## Comparison of maximum shift of a host atom and defect formation energy across point defects in crystals that contain gallium

The table below lists the maximum shift of a host atom and defect formation energy of 11 point defects in crystals that contain gallium, as calculated with PBE in VASP.

| crystal | crystal structure | defect | max. shift of a host atom (Å) | defect formation energy (eV) |
|---|---|---|---|---|
| GaIn5N6 | P3m1 | H interstitial, cell of 37 atoms | 0.6 | 0.3 |
| Nb4GaSe8 | F-43m | Ga-on-Nb antisite, cell of 26 atoms | 0.1 | 1.4 |
| Al2GaN3 | P3m1 | Ga-on-Al antisite (site 3 of 4), cell of 48 atoms | 0.1 | 1.9 |
| GaBP2 | R3m | Cu interstitial, +1% biaxial strain in the (0001) plane, cell of 29 atoms | 0.5 | 2.1 |
| Ga4AsP3 | Amm2 | Ga-on-P antisite (site 1 of 2), cell of 32 atoms | 0.1 | 2.3 |
| AlGaIn2N4 | I-42m | N vacancy, cell of 31 atoms | 0.2 | 2.3 |
| ScAlGa2O6 | R3 | Ga-on-Al antisite, cell of 40 atoms | 0.1 | 3.0 |
| AlGa3As3P | Amm2 | As interstitial, cell of 33 atoms | 1.2 | 3.2 |
| GaB5PN5 | P3m1 | B vacancy (site 2 of 5), cell of 47 atoms | 0.2 | 3.7 |
| AlGa3InN5 | Cm | Ga vacancy (site 3 of 3), cell of 29 atoms | 0.2 | 6.9 |
| GaAlN2 | P-4m2 | Ga vacancy, cell of 31 atoms | 0.2 | 7.0 |

The defect formation energy ranges from 0.3 eV for the H interstitial in GaIn5N6 to 7.0 eV for the Ga vacancy in GaAlN2. When the maximum shift of a host atom is compared with the defect formation energy, no consistent pattern is found for these crystals. The 6 crystals that contain aluminium have a mean defect formation energy of 4.0 eV, whereas the mean for the others is 2.0 eV.